Here are 7 crystals that contain nitrogen. We calculated their band gaps with PW91, using PySCF. The geometries here were relaxed with LDA first. These calculations used them as they were. Don't count the mean atomic mass as a result. It comes from the formula alone.

```
crystal     structure  band gap (eV)  mean atomic mass (u)
ScAlN2          P-6m2          1.764                  25.0
InAlN2           P3m1          1.148                  42.5
Al2GaIn3N6       P31m          0.962                  46.0
AlGa2In3N6       P31m          0.744                  49.6
GaInN2           P3m1          0.476                  53.1
HfTiCN           P3m1          0.000                  63.1
HfTiN2          P-6m2          0.000                  63.6
```

The band gap and the mean atomic mass mostly pull in opposite directions. The crystals with the larger band gap tend to have the lower mean atomic mass. There are 4 crystals here that contain aluminium. On average their band gap is 1.155 eV, against 0.159 eV for the remaining ones.